Survey of crystals of space group P-3m1 that contain nitrogen with respect to lattice parameter a and elastic constant C11

Calculations with PBE in Quantum ESPRESSO were carried out for 10 crystals of space group P-3m1 that contain nitrogen. The table gives the resulting lattice parameter a and elastic constant C11.

| crystal | a (Å) | C11 (GPa) |
|---|---|---|
| Sc2AlN3 | 3.1030 | 428 |
| Sc2GaN3 | 3.1563 | 396 |
| Zr2HfN3 | 3.2355 | 452 |
| Sc2InN3 | 3.2497 | 375 |
| Li2HfN2 | 3.2557 | 363 |
| YSc2N3 | 3.2870 | 361 |
| Li2SnN2 | 3.2903 | 264 |
| ScIn2N3 | 3.2932 | 338 |
| Nb4CS2N | 3.3211 | 255 |
| Ca2NF | 3.4729 | 137 |

- At the two ends of the range in elastic constant C11 are Ca2NF, with 137 GPa, and Zr2HfN3, with 452 GPa.
- There is a general tendency for the elastic constant C11 to be lower in crystals with a larger lattice parameter a.
- The tendency does not hold for Zr2HfN3 and Sc2AlN3: with 3.2355 Å the lattice parameter a of Zr2HfN3 is larger than the 3.1030 Å of Sc2AlN3, while the elastic constant C11 of Zr2HfN3, 452 GPa, is higher than that of Sc2AlN3, 428 GPa.
- The mean elastic constant C11 is 380 GPa for the 5 crystals that contain scandium and 294 GPa for all other crystals in the table.